Table of elastic constant C44, mean nearest-neighbour distance and Young's modulus: crystals of space group P3m1

The table lists elastic constant C44, mean nearest-neighbour distance and Young's modulus for 8 crystals of space group P3m1, calculated with PET-OMAD-S in UPET.

```
crystal	C44 (GPa)	mean nearest-neighbour distance (Å)	Young's modulus (GPa)
Zn4TeSe2S	21.7	2.4220	68.94
AlB3P4	72.8	2.0161	208.63
Zn2CdHgSe4	17.2	2.5120	51.25
AlIn3N4	47.6	2.0519	148.61
Ga6SbAs2P3	30.4	2.4012	90.58
Ga2InSb3	19.6	2.6738	58.66
BaSrHgBi2	20.2	3.2133	36.37
Zn6Te2SeS3	21.6	2.3891	71.13
```

By and large, the crystals with the higher Young's modulus are those with the smaller mean nearest-neighbour distance. Compare Ga6SbAs2P3 with Zn6Te2SeS3. With 90.58 GPa, Ga6SbAs2P3 has the higher Young's modulus (against 71.13 GPa), yet its mean nearest-neighbour distance of 2.4012 Å is larger than the 2.3891 Å of Zn6Te2SeS3. Of all entries, AlB3P4 has the highest Young's modulus (208.63 GPa) and BaSrHgBi2 the lowest (36.37 GPa).